The following table gives the minimum optical phonon frequency, maximum zone-centre phonon frequency without LO shift and Poisson's ratio of 13 crystals that contain tellurium, as calculated in UPET with PET-OMat-S+D3(BJ).

| crystal | structure | min. optical phonon at Γ (cm⁻¹) | max. phonon at Γ, no LO shift (cm⁻¹) | Poisson's ratio |
|---|---|---|---|---|
| Bi5SbTe7Se2 | P3m1 | 16 | 164.8 | 0.300 |
| GaIn3Te4 | P3m1 | 19 | 233.7 | 0.275 |
| WMoTe2Se2 | Pmn2_1 | 21 | 288.2 | 0.262 |
| Sb3AsTe4Se2 | R3m | 22 | 191.6 | 0.279 |
| W3MoTe4Se4 | Pmm2 | 22 | 310.8 | 0.239 |
| Cd4TeSeS2 | Cm | 25 | 266.7 | 0.376 |
| GeSnBi4Te8 | Cm | 25 | 162.5 | 0.322 |
| MgCd4TeS4 | I-4m2 | 26 | 346.5 | 0.379 |
| Sb4Te3Se3 | P2/m | 36 | 181.6 | 0.257 |
| ScSb3Te5Se | Pm | 43 | 225.2 | 0.269 |
| BiSbTe2Se | P2/m | 44 | 166.6 | 0.291 |
| InTe | C2/m | 44 | 179.5 | 0.308 |
| Sb4Te5Se | C2/m | 45 | 173.4 | 0.282 |

At the upper end of the minimum optical phonon frequency values is Sb4Te5Se, with 45 cm⁻¹. At the lower end is Bi5SbTe7Se2, with 16 cm⁻¹. There is no clear connection between the minimum optical phonon frequency and the maximum zone-centre phonon frequency without LO shift of these crystals.